# Crystals of space group P-3m1: calculated maximum zone-centre phonon frequency without LO shift and elastic constant C44

The table below lists the maximum zone-centre phonon frequency without LO shift and elastic constant C44 of 16 crystals of space group P-3m1. All values were calculated with PET-OMAD-S in UPET.

| crystal | max. phonon at Γ, no LO shift (cm⁻¹) | C44 (GPa) |
|---|---|---|
| ZrTiMo4N6 | 956.5 | 241.9 |
| ZrMo3C2N2 | 703.1 | 184.6 |
| WMo2N3 | 630.5 | 291.9 |
| Hf3CN2 | 629.0 | 193.8 |
| YGa2N3 | 596.5 | 80.3 |
| Ti2MoN3 | 589.1 | 157.5 |
| La3C2I | 399.7 | 15.5 |
| Al2CuAg | 274.1 | 38.8 |
| SrMg2As2 | 262.9 | 40.4 |
| Cu2Ir | 245.1 | 68.6 |
| Y3Mg2Al | 235.0 | 22.3 |
| La2S3 | 234.2 | 24.9 |
| PdPtTe2 | 175.8 | 20.9 |
| In6Sb5P | 164.1 | 31.6 |
| Cd5PbSe6 | 156.9 | 32.9 |
| CaPb2Bi2 | 110.3 | 9.5 |

In most cases, a higher elastic constant C44 goes together with a higher maximum zone-centre phonon frequency without LO shift. Cd5PbSe6 is an exception to this trend: its elastic constant C44 is higher than that of La3C2I (32.9 GPa against 15.5 GPa), yet its maximum zone-centre phonon frequency without LO shift is lower (156.9 cm⁻¹ against 399.7 cm⁻¹).